Table of ionisation energy, band gap and electron affinity for films that contain tellurium

The table lists ionisation energy, band gap and electron affinity for 15 films that contain tellurium, all calculated at the HSE06@PBE level with GPAW 26.7.0. All calculations start from structures relaxed with r2SCAN.

| crystal | crystal structure | film | ionisation energy (eV) | band gap (eV) | electron affinity (eV) |
|---|---|---|---|---|---|
| MgZnTe2(11-20) | P3m1 | 4.4 Å | 6.35 | 3.61 | 2.732 |
| MgCdTe2(11-20) | P3m1 | 6.9 Å | 6.07 | 2.86 | 3.208 |
| MgCd2Te2Se(010) | Cm | 9.0 Å | 6.12 | 2.52 | 3.601 |
| AgInTe2(110) | I-42d | 4.5 Å | 5.93 | 2.37 | 3.557 |
| BeCd4Te3Se2(010) | Cm | 6.5 Å | 5.96 | 2.34 | 3.626 |
| ZnCdHgTe3(010) | Imm2 | 4.5 Å | 5.62 | 2.30 | 3.319 |
| Cd3TeSe2(110) | Cmc2_1 | 8.7 Å | 6.13 | 2.20 | 3.930 |
| ZnTe(10-10) | P6_3mc | 11.1 Å | 5.62 | 2.12 | 3.494 |
| Zn2HgTe3(11-20) | P3m1 | 8.8 Å | 5.58 | 1.97 | 3.606 |
| Cd3Te2Se(010) | Imm2 | 13.5 Å | 5.76 | 1.73 | 4.029 |
| Pb2TeSe(110) | P4mm | 6.3 Å | 4.70 | 1.47 | 3.230 |
| MgPbTeSe(11-20) | R3m | 6.4 Å | 4.96 | 1.27 | 3.696 |
| Ge2TeSe(010) | Cm | 10.1 Å | 5.13 | 1.17 | 3.965 |
| GeTe(11-20) | R3m | 4.2 Å | 4.89 | 1.03 | 3.863 |
| GeSn2Te2Se(11-20) | P3m1 | 6.4 Å | 4.92 | 0.88 | 4.042 |

The band gap ranges from 0.88 eV for GeSn2Te2Se(11-20) to 3.61 eV for MgZnTe2(11-20). In general, band gap and ionisation energy go up together here, with a few departures. AgInTe2(110) and Cd3TeSe2(110) go against this: AgInTe2(110) has the larger band gap (2.37 eV against 2.20 eV), yet its ionisation energy is lower, 5.93 eV against 6.13 eV. Splitting the table, the 3 crystals that contain germanium give a mean band gap of 1.03 eV, and the remaining ones 2.23 eV.